The table lists the density of states near the Fermi level and Fermi velocity of 13 crystals of three elements, as calculated with PBE in CP2K. The crystal structures had been relaxed with PBEsol before these calculations. Unlike the other columns, the mean atomic mass is not calculated but taken from the formula.

| crystal | structure | DOS within 0.2 eV of the Fermi level (states/eV per atom) | mean Fermi velocity (×10⁵ m/s) | mean atomic mass (u) |
|---|---|---|---|---|
| TiVSi2 | Cmmm | 0.623 | 3.3 | 38.74 |
| AlNi2Cu | Pmm2 | 0.549 | 3.9 | 51.98 |
| MnPtSb | half-Heusler | 0.281 | 7.7 | 123.93 |
| CoCuAg | P3m1 | 0.766 | 4.1 | 76.78 |
| LiTiS2 | P-3m1 | 0.496 | 3.8 | 29.73 |
| TiAlCo2 | P4/mmm | 0.444 | 3.3 | 48.18 |
| Li2AuSn | F-43m | 0.248 | 10.6 | 82.39 |
| FeCo2Cu | P4/mmm | 0.675 | 3.6 | 59.31 |
| TaWN2 | Imm2 | 0.343 | 5.5 | 98.20 |
| TiNbN2 | R3m | 0.551 | 4.1 | 42.20 |
| NaVS2 | R-3m | 1.029 | 0.8 | 34.51 |
| HfTaSi2 | R-3m | 0.519 | 4.9 | 103.90 |
| HgPbSe2 | R-3m | 0.208 | 5.2 | 141.43 |

Of all crystals listed, NaVS2 has the highest density of states near the Fermi level (1.029 states/eV per atom), while HgPbSe2 has the lowest (0.208 states/eV per atom). In most cases, the crystals with a higher density of states near the Fermi level are those with a lower Fermi velocity. The tendency does not hold for every pair. For CoCuAg, the density of states near the Fermi level is higher than for TiAlCo2 (0.766 states/eV per atom and 0.444 states/eV per atom), but the Fermi velocity is higher (4.1 ×10⁵ m/s and 3.3 ×10⁵ m/s).